In a series of unnamed-code calculations with r2SCAN, the basal-plane phonon-limited resistivity at 300 K, volume per atom and basal-plane product of resistivity and mean free path were determined for 7 crystals that contain hafnium, and the table summarizes the outcome.

```
crystal  structure  basal-plane phonon-limited resistivity at 300 K (μΩ cm)  volume per atom (Å³)  basal-plane product of resistivity and mean free path (×10⁻¹⁶ Ω m²)
Hf2N     CdI2 type                                                     44.1                15.505                                                                 12.5
HfTaC2       P-3m1                                                     39.9                12.400                                                                 13.6
ZrHfN2       P-6m2                                                     37.6                11.835                                                                 29.4
LaHfN2        R-3m                                                     18.6                14.308                                                                 12.3
ZrHfN2      P4/mmm                                                     15.2                11.820                                                                  6.6
HfTiCN         R3m                                                     14.9                10.972                                                                  9.7
Hf2TiC3      P-3m1                                                     14.6                11.727                                                                 26.6
```

On the whole, the basal-plane phonon-limited resistivity at 300 K is higher where the volume per atom is larger, even if not every pair of crystals follows this pattern. An exception to the trend appears when LaHfN2 is compared with HfTaC2. The volume per atom of LaHfN2, 14.308 Å³, is larger than that of HfTaC2, 12.400 Å³, and still its basal-plane phonon-limited resistivity at 300 K is lower, 18.6 μΩ cm against 39.9 μΩ cm. The mean volume per atom amounts to 11.700 Å³ among the 3 crystals that contain carbon and to 13.367 Å³ among the remaining ones. At the upper end of the volume per atom values stands Hf2N with 15.505 Å³, and at the lower end stands HfTiCN with 10.972 Å³.